### Data on elastic constant C11, minimum optical phonon frequency and elastic constant C12 for crystals that contain caesium

For 10 crystals that contain caesium, the table reports elastic constant C11, minimum optical phonon frequency and elastic constant C12. All entries come from MACE-MPA-0+D3(BJ) calculations run in MACE.

| crystal | C11 (GPa) | min. optical phonon at Γ (cm⁻¹) | C12 (GPa) |
|---|---|---|---|
| Cs2ZnS2O6 (R-3m) | 95.69 | 76 | 64.29 |
| CsLaTe2 (R-3m) | 50.54 | 51 | 15.56 |
| Cs2ScCoBr6 (P-3m1) | 24.86 | 28 | 9.29 |
| CsRbPb2Cl6 (P4/mmm) | 51.35 | -27 | 9.84 |
| Cs5SeCl3 (P-62m) | 17.42 | -29 | 16.87 |
| Cs2Zn3TeN2 (P6/mmm) | 65.67 | -52 | 55.23 |
| Cs2Zn3SeN2 (P6/mmm) | 60.93 | -99 | 62.51 |
| Cs2Zn3N2O (P6/mmm) | 48.12 | -131 | 69.37 |
| CsZr2BiO6 (P4/mmm) | 253.98 | -162 | 99.58 |
| Cs2TaNbO6 (P4/mmm) | 322.71 | -316 | 93.73 |

Values of elastic constant C12 range from 9.29 GPa for Cs2ScCoBr6 up to 99.58 GPa for CsZr2BiO6. Minimum optical phonon frequency and elastic constant C12 tend to move in opposite directions here: where the minimum optical phonon frequency is higher, the elastic constant C12 is usually lower. For Cs2ZnS2O6 (minimum optical phonon frequency 76 cm⁻¹, elastic constant C12 64.29 GPa) and CsRbPb2Cl6 (minimum optical phonon frequency -27 cm⁻¹, elastic constant C12 9.84 GPa), the tendency fails: the higher minimum optical phonon frequency belongs to Cs2ZnS2O6, yet its elastic constant C12 is higher. Mean elastic constant C12: 81.74 GPa for the 4 crystals that contain oxygen, 28.22 GPa for the others. Negative entries in the phonon table denote imaginary frequencies, which indicate that the structure is not stable in this form.